### Computed Fermi velocity and mean nearest-neighbour distance for crystals that contain nitrogen

Listed below are the Fermi velocity and mean nearest-neighbour distance of 11 crystals that contain nitrogen. All values are calculated, with MS2 as the method and VASP 6.6.1 as the program.

| crystal | structure | mean Fermi velocity (×10⁵ m/s) | mean nearest-neighbour distance (Å) |
|---|---|---|---|
| Hf2SeN | Pmm2 | 3.8 | 2.423 |
| HfN | NiAs type | 5.1 | 2.282 |
| HfN | WC type | 3.5 | 2.279 |
| NbN | NiAs type | 4.3 | 2.222 |
| TiNbN2 | P-6m2 | 2.4 | 2.176 |
| AlGaSbN | Pmm2 | 8.7 | 2.135 |
| HfN | zinc blende | 7.6 | 2.108 |
| HfN | wurtzite | 4.3 | 2.103 |
| VN | NiAs type | 2.7 | 2.061 |
| VN | rock salt | 4.3 | 2.052 |
| VN | zinc blende | 2.4 | 1.915 |

For HfN (zinc blende) and HfN (wurtzite), the mean nearest-neighbour distances agree closely, at 2.108 Å and 2.103 Å, whereas the Fermi velocities, 7.6 ×10⁵ m/s and 4.3 ×10⁵ m/s, are clearly distinct. The values of mean nearest-neighbour distance and Fermi velocity do not appear to be related in any systematic way here. For the 3 entries that contain vanadium, the mean Fermi velocity amounts to 3.1 ×10⁵ m/s, as against 5.0 ×10⁵ m/s for the remainder.